### The densities of crystals of three elements

I ran PBE calculations in the unnamed code for 15 crystals of three elements, and the table collects the resulting densities. Unlike the other values, the mean atomic mass comes straight from the chemical formula.

| crystal | density (g/cm³) | mean atomic mass (u) |
|---|---|---|
| RbGeN (Immm) | 3.33 | 57.37 |
| Mg2Ge2N (P-6m2) | 3.51 | 41.58 |
| CaCuH2 (P4/mmm) | 3.87 | 26.41 |
| Al5InAs6 (P3m1) | 3.96 | 58.27 |
| Ti3Al4Ni (Im-3m) | 4.22 | 38.78 |
| Ga2InP3 (I-4m2) | 4.25 | 57.86 |
| Ga2AsP (P-4m2) | 4.58 | 61.34 |
| Mg2Zn3Te5 (R3m) | 4.66 | 88.28 |
| Ga5As3P2 (I-4m2) | 4.69 | 63.53 |
| RbZrBr2 (P4/mmm) | 5.17 | 84.12 |
| InSbTe3 (Immm) | 5.86 | 123.88 |
| Zn2BF (P4/mmm) | 6.02 | 40.14 |
| Sc3AuB (P6_3/mmc) | 6.17 | 68.53 |
| Ag3SF (Pm-3m) | 6.47 | 74.93 |
| CuAg4Au7 (P-1) | 14.78 | 156.15 |

The density and the mean atomic mass largely move in step: the higher the one, the higher the other, as a rule. The tendency does not hold for Zn2BF compared with Ga2AsP. Although the density of Zn2BF is higher (6.02 g/cm³ against 4.58 g/cm³), its mean atomic mass, 40.14 u, is lower than the 61.34 u of Ga2AsP. Although the atoms of Ga2AsP are heavier than those of Zn2BF, it ends up less dense. Each atom in Ga2AsP occupies 22.23 Å³, while in Zn2BF it occupies 11.08 Å³, and with density defined as mean atomic mass over volume per atom, this difference in volume decides the matter. Measured volumes are usually slightly smaller than those from PBE, so the densities from PBE are slightly too low.